**Computed Poisson's ratio, volume per atom, longitudinal speed of sound and transverse speed of sound for a set of crystals that contain platinum**

This section turns to 14 crystals that contain platinum, whose Poisson's ratio, volume per atom, longitudinal speed of sound and transverse speed of sound were computed with MACE-MPA-0 as implemented in MACE and are listed in the table that follows.

```
crystal	structure	Poisson's ratio	volume per atom (Å³)	longitudinal speed of sound (km/s)	transverse speed of sound (km/s)
Pt5RuSiGe2	Pm	0.40	15.24	3.8	1.531
PdPt3Se8	R-3	0.35	20.02	3.7	1.785
Cd3Ni2Pt2Sn3	Pm	0.35	19.55	3.5	1.669
PdPt3Si2Ge2	Pm	0.35	15.86	4.4	2.109
TiAlCoPt	Pmmm	0.35	13.85	5.2	2.527
CoPd2Pt	Cm	0.33	14.57	4.6	2.337
FeCoNi4Pt6	I4/mmm	0.32	13.57	4.6	2.350
Al4CoPt	P4/mmm	0.31	16.07	5.9	3.124
FePt2Mo	Pmmm	0.30	14.75	5.2	2.801
MnFeNi9Pt	P4mm	0.29	11.62	5.8	3.116
Co4Ni8PdPt	P2/m	0.29	11.78	5.8	3.114
Ti2Co3Pt3	R-3m	0.28	13.73	5.6	3.092
MnCo3Ni3Pt	P-4m2	0.27	11.80	5.5	3.094
MnCo4Ni2Pt	I4/mmm	0.27	11.88	5.6	3.177
```

As a rough tendency, rather than a strict rule, the Poisson's ratio is lower for those crystals whose transverse speed of sound is higher. Al4CoPt runs against this tendency: its transverse speed of sound of 3.124 km/s is higher than that of Ti2Co3Pt3 (3.092 km/s), yet its Poisson's ratio, 0.31, is higher than the 0.28 found for Ti2Co3Pt3. The mean Poisson's ratio is 0.28 among the 3 crystals that contain manganese and 0.33 among those that do not.